Table of band gaps for crystals with the zinc-blende structure

This table gathers calculated band gaps for 12 crystals with the zinc-blende structure. The calculations were done in GPAW with MS2. The crystal structures had been relaxed with PBEsol before these calculations. We list the mean atomic mass for reference. It is worked out from the formula, not from the calculations.

| crystal | mean atomic mass (u) | band gap (eV) |
|---|---|---|
| TaGe | 126.8 | 0.000 |
| GeSn | 95.7 | 0.000 |
| InSb | 118.3 | 0.000 |
| TiGe | 60.2 | 0.195 |
| GaSb | 95.7 | 0.431 |
| CdSe | 95.7 | 0.937 |
| AlSb | 74.4 | 1.526 |
| ZnSe | 72.2 | 1.715 |
| GaP | 50.3 | 1.880 |
| AlP | 29.0 | 1.995 |
| ZnS | 48.7 | 2.576 |
| MgSe | 51.6 | 3.388 |

The band gap and the mean atomic mass mostly move in opposite directions here. The tendency does not hold everywhere. Compare CdSe and TiGe: the band gap is 0.937 eV for CdSe and 0.195 eV for TiGe, while the mean atomic mass is 95.7 u for CdSe and 60.2 u for TiGe, so the mean atomic mass of CdSe is higher.